The table below lists the mean nearest-neighbour distance, band gap and density of 8 crystals of space group P4_2/mnm, as calculated with rev-vdW-DF2 in VASP.

```
crystal  mean nearest-neighbour distance (Å)  band gap (eV)  density (g/cm³)
VO2                                    1.922          0.000              4.7
P                                      2.085          0.000              2.9
MoO2                                   1.961          0.000              6.5
ZnO                                    1.956          0.761              5.3
TiO2                                   1.957          1.774              4.2
NbCl3O                                 2.194          2.382              3.2
CO2                                    1.174          6.361              1.7
N                                      1.111          6.609              1.1
```

As a rule, though not without exceptions, the band gap is smaller for those crystals whose density is higher. If ZnO is compared with P, the tendency is seen to be reversed. The density of ZnO (5.3 g/cm³) is higher than that of P (2.9 g/cm³), whereas its band gap (0.761 eV) is larger than that of P (0.000 eV).